Here you will find 10 films that contain chlorine, each with its band gap, ionisation energy, mean nearest-neighbour distance and electron affinity as calculated in SIESTA at the PBEsol level.

```
crystal          crystal structure    film  band gap (eV)  ionisation energy (eV)  mean nearest-neighbour distance (Å)  electron affinity (eV)
AgCl(001)                rock salt   5.4 Å            1.6                    6.12                               2.6427                     4.5
Cs2TiCl6(111)                Fm-3m  17.6 Å            2.2                    6.47                               2.6173                     4.2
Cs2TeCl6(111)                Fm-3m   6.0 Å            2.6                    6.17                               2.7963                     3.6
CsTlICl(110)                  P4mm  17.1 Å            2.7                    4.75                               3.1463                     2.0
Cs3BrCl2(10-10)              P-3m1   8.6 Å            3.8                    4.83                               3.2233                     1.0
K2Na3Cl5(100)               I4/mmm   6.3 Å            4.3                    5.48                               2.8367                     1.2
KCl(110)                 CsCl type  13.2 Å            4.7                    5.22                               3.2001                     0.5
CaCl2(010)                    Pnnm  19.2 Å            5.2                    7.60                               2.6993                     2.4
YClO(100)                   P4/nmm   3.9 Å            5.2                    7.12                               2.3707                     1.9
Na2ClF(110)                 P4/mmm   8.0 Å            5.2                    6.57                               2.4493                     1.3
```

Crystals with a larger mean nearest-neighbour distance mostly have a lower ionisation energy. It does not hold for CaCl2(010) and Cs2TiCl6(111). Here the crystal with the larger mean nearest-neighbour distance, CaCl2(010) (2.6993 Å against 2.6173 Å), is also the one whose ionisation energy is higher (7.60 eV against 6.47 eV). The mean nearest-neighbour distance ranges from 2.3707 Å for YClO(100) up to 3.2233 Å for Cs3BrCl2(10-10).